Table of density and volume per atom for crystals of space group Cmcm

Below you'll find 9 crystals of space group Cmcm with their density and volume per atom. These are calculated values. The method was PBE, run in VASP.

| crystal | density (g/cm³) | volume per atom (Å³) |
|---|---|---|
| HfW | 15.34 | 19.6 |
| HgTe | 8.98 | 30.3 |
| BiAs | 8.34 | 28.3 |
| Ho2O | 7.29 | 26.3 |
| BiTe3 | 7.20 | 34.1 |
| BTe | 6.01 | 19.1 |
| GaSi | 4.57 | 17.8 |
| AlN | 4.04 | 8.4 |
| Al6Ru | 3.93 | 15.9 |

Crystals with a larger volume per atom mostly have a higher density as well. It is a tendency, not a strict rule. Against this, BiTe3 has a larger volume per atom than HfW (34.1 Å³ against 19.6 Å³). Its density, 7.20 g/cm³, is lower than that of HfW, 15.34 g/cm³. The density of a crystal is its mean atomic mass divided by its volume per atom. With u and Å³ as units, the ratio times 1.6605 is in g/cm³.

The volumes here are from PBE, which usually gives them slightly larger than measured. The densities will be slightly low.